Table of change in volume per atom and distance to the site's neighbours: point defects in crystals that contain antimony

This page collects calculated values of change in volume per atom and distance to the site's neighbours for 6 point defects in crystals that contain antimony. All calculations were carried out in GPAW with PBE.

\begin{tabular}{lrrrr}
\hline
crystal & crystal structure & defect & change in volume (\%) & mean distance to neighbours (Å) \\
\hline
Al2GaSb2As & P3m1 & Te-doped, cell of 24 atoms & 1.3 & 2.76 \\
Ga3InSb4 & Amm2 & 25\% Sn & 0.0 & 2.75 \\
AlGaSbAs & P3m1 & In-doped, cell of 36 atoms & 1.1 & 2.74 \\
In5Sb2As3 & Cm & 20\% Hg & -0.2 & 2.70 \\
Ga2SbAs & P-4m2 & Zn-doped, cell of 32 atoms & -0.4 & 2.56 \\
AlGa3Sb4 & P-43m & 12.5\% Ge & -2.6 & 2.51 \\
\hline
\end{tabular}

Of all entries, Te-doped Al2GaSb2As shows the largest change in volume per atom (1.3 %). At the other end stands AlGa3Sb4 with 12.5% Ge, with -2.6 %. Crystals with a larger distance to the site's neighbours tend to have a larger change in volume per atom as well, although the trend is not without exceptions. Ga3InSb4 with 25% Sn and In-doped AlGaSbAs run counter to this tendency. Ga3InSb4 with 25% Sn has the larger distance to the site's neighbours of the two, 2.75 Å against 2.74 Å, but a smaller change in volume per atom, 0.0 % against 1.1 %.